## Computed values of density of states near the Fermi level and formation energy, crystals that contain selenium

Listed below are the density of states near the Fermi level and formation energy of 13 crystals that contain selenium, as calculated with PBE+D3(BJ) in GPAW. No calculation is involved in the mean atomic mass. It is fixed by the formula.

```
crystal,DOS within 0.2 eV of the Fermi level (states/eV per atom),mean atomic mass (u),formation energy (eV/atom)
HgPbSeS (P-6m2),0.18,129.71,-0.1787
NiPtSe2 (R3m),0.56,102.93,-0.2052
NbSn2Se2S4 (P3m1),0.28,68.50,-0.6285
TiGeSeS3 (P3m1),0.14,49.27,-0.8210
V2Te3Se (P3m1),0.45,93.94,-0.3871
ReSnSe3S (P3m1),0.55,95.65,-0.0964
TiSnSeS3 (Pm),0.23,56.95,-0.8525
Pd2SnTe4Se2 (P3m1),0.46,111.10,-0.2529
TaSn2Se6 (P-3m1),0.27,99.13,-0.4687
Hf2TaSe2S4 (P-3m1),0.28,91.57,-1.3595
TaInSe4 (P2/m),0.24,101.94,-0.5332
GeSnTeSe3 (P3m1),0.36,92.64,-0.1988
VPtSe4 (P2/m),0.50,93.65,-0.4308
```

The formation energy is highest for ReSnSe3S (-0.0964 eV/atom) and lowest for Hf2TaSe2S4 (-1.3595 eV/atom). In most cases, the crystal with the higher formation energy also has the higher mean atomic mass. GeSnTeSe3 and TaInSe4 go against this tendency. With a formation energy of -0.1988 eV/atom, GeSnTeSe3 is above TaInSe4 (-0.5332 eV/atom), while the mean atomic mass of GeSnTeSe3, 92.64 u, is lower than that of TaInSe4, 101.94 u. The 3 crystals that contain tantalum have a mean formation energy of -0.7871 eV/atom, while the others average -0.4052 eV/atom.